For 9 films with (110) faces I have put together the minimum direct gap and ionisation energy below. None of these numbers are measured. They come from PBE calculations run in Quantum ESPRESSO 7.5.

```
crystal       crystal structure                    film  minimum direct gap (eV)  ionisation energy (eV)
TiO2(110)              I4_1/amd                   6.7 Å                      2.2                     6.5
AlP(110)            zinc blende                  11.7 Å                      1.7                     5.7
AlCuSe2(110)              I-42d                   6.0 Å                      0.9                     5.5
LiInTe2(110)              I-42d                   9.2 Å                      1.7                     5.6
GaInN2(110)               I-42d                   3.4 Å                      1.7                     5.5
InP(110)                      –  13 Å, P at the surface                      1.0                     5.2
SiC(110)            zinc blende        15.5 Å, H-capped                      1.7                     5.1
MgO(110)            zinc blende                   8.2 Å                      3.0                     5.4
CsH(110)              CsCl type                  10.9 Å                      2.7                     2.9
```

Knowing the ionisation energy of a crystal here tells you little about its minimum direct gap. The minimum direct gap is largest for MgO(110) (3.0 eV) and smallest for AlCuSe2(110) (0.9 eV).